Band gap and effective hole mass for a set of crystals that contain sulfur

For 16 crystals that contain sulfur I computed band gap and effective hole mass at the LDA level in GPAW 26.7.0. The table gives the values. The geometries had been relaxed with PBEsol before I ran these calculations. The mean atomic mass is not a result of the calculations. It follows directly from the formula.

| crystal | mean atomic mass (u) | band gap (eV) | hole mass (mₑ) |
|---|---|---|---|
| ZnBeS2 (P-4m2) | 34.63 | 3.0 | 0.42 |
| SiGeS4 (I-4) | 38.16 | 2.2 | 1.09 |
| PbPS3 (P2_1/c) | 66.87 | 2.0 | 0.93 |
| ZnBeGaCuS4 (I-4) | 41.99 | 1.9 | 0.51 |
| CuBS2 (I-42d) | 34.62 | 1.6 | 0.58 |
| Zn3CdS4 (P-43m) | 54.60 | 1.6 | 0.34 |
| NbTl3Se2S2 (Fmm2) | 116.01 | 1.5 | 0.48 |
| BaCuSF (P4/nmm) | 62.98 | 1.5 | 0.85 |
| Rb2Pt3S4 (Fmmm) | 98.27 | 1.3 | 0.97 |
| MgPbS2 (Pmmn) | 73.91 | 1.1 | 0.37 |
| WMoS6 (P2_1) | 59.02 | 1.0 | 0.97 |
| ZnPb3Se2S2 (P3m1) | 113.63 | 0.7 | 0.55 |
| PtSn3Se2S6 (C2) | 75.13 | 0.7 | 0.92 |
| Na2In3AgS6 (C2/m) | 57.56 | 0.7 | 0.45 |
| WS3 (Cmce) | 70.00 | 0.7 | 0.45 |
| Bi4Te3S3 (Cm) | 131.49 | 0.5 | 0.43 |

The largest effective hole mass in the table belongs to SiGeS4 (1.09 mₑ), the smallest to Zn3CdS4 (0.34 mₑ). The effective hole mass and the band gap do not appear to be related in any clear way here. PbPS3 and PtSn3Se2S6 have nearly the same effective hole mass (0.93 mₑ and 0.92 mₑ), but clearly different band gaps: 2.0 eV and 0.7 eV. The 4 crystals that contain zinc have a mean effective hole mass of 0.46 mₑ. The others have a mean of 0.71 mₑ.